Computed elastic constant C12 and shear modulus for crystals that contain bismuth

Here are 14 crystals that contain bismuth. Their elastic constant C12 and shear modulus were calculated with PBEsol in VASP. Mean atomic masses are from the formulas, not from the runs.

| crystal | structure | C12 (GPa) | shear modulus (GPa) | mean atomic mass (u) |
|---|---|---|---|---|
| Li2NbBiO6 | R-3 | 56.4 | 77 | 41.18 |
| Sc2TiBiO6 | R3 | 145.0 | 57 | 44.28 |
| LaAl2BiO6 | Fm-3m | 134.7 | 132 | 49.78 |
| LiBiO3 | R-3 | 79.2 | 20 | 52.78 |
| CaMg2BiN | P4/mmm | 61.2 | 54 | 62.34 |
| ScGaBi2O6 | R-3 | 96.8 | 66 | 62.86 |
| Cs2LiBiCl6 | Fm-3m | 15.1 | 12 | 69.44 |
| CsBiS2 | R-3m | 20.1 | 23 | 101.50 |
| RbMgBi | P4/nmm | 7.3 | 13 | 106.25 |
| MgPdBi | half-Heusler | 62.3 | 28 | 113.23 |
| LiBiTe2 | R-3m | 19.8 | 21 | 117.78 |
| PdBiSe | P2_13 | 69.8 | 31 | 131.46 |
| Rh2Bi | antifluorite | 130.9 | 38 | 138.27 |
| TaSiBi | P4/nmm | 99.4 | 82 | 139.34 |

Crystals with a higher shear modulus mostly have a higher elastic constant C12 too. One exception is Li2NbBiO6. Its shear modulus is higher than that of LiBiO3 (77 GPa vs 20 GPa), but its elastic constant C12 is lower (56.4 GPa vs 79.2 GPa). Sc2TiBiO6 and TaSiBi go against the trend too. The shear modulus is higher for TaSiBi (82 GPa against 57 GPa), but the elastic constant C12 of TaSiBi is lower (99.4 GPa against 145.0 GPa). Averaged over the 5 crystals that contain oxygen, the elastic constant C12 is 102.4 GPa, against 54.0 GPa for the rest.